The table below lists gap between filled and empty levels and maximum atomic spin moment for 7 point defects in crystals that contain caesium. These are calculated values, obtained with r2SCAN+rVV10 using the unnamed plane-wave code. All structures used here come from an earlier relaxation with r2SCAN.

| crystal | crystal structure | defect | gap between filled and empty levels (eV) | max. spin moment of an atom (μB) |
|---|---|---|---|---|
| Cs2PtCl3F3 | Fmm2 | Cl vacancy (site 2 of 2), cell of 35 atoms | 1.725 | 0.41 |
| CsCrS2 | R-3m | Br-doped, cell of 28 atoms | 0.071 | 3.05 |
| Cs2MnTe2 | C2/c | K-doped, cell of 30 atoms | 2.516 | 4.35 |
| CsFeS2 | Immm | N-doped, cell of 32 atoms | 0.227 | 3.30 |
| ThCs2Cl6 | P-3m1 | Cl interstitial, cell of 28 atoms | 0.000 | 0.35 |
| CsRbNi2Cl6 | P-6m2 | F interstitial, cell of 31 atoms | 0.107 | 1.59 |
| CsAuBr3 | I4/mmm | Se-doped, cell of 30 atoms | 0.000 | 0.39 |

In most cases, a crystal whose maximum atomic spin moment is larger also has a gap between filled and empty levels that is larger. An example that does not fit is Br-doped CsCrS2 against the Cl vacancy in Cs2PtCl3F3: 3.05 μB against 0.41 μB in maximum atomic spin moment, but 0.071 eV against 1.725 eV in gap between filled and empty levels, so the gap between filled and empty levels of Br-doped CsCrS2 is smaller.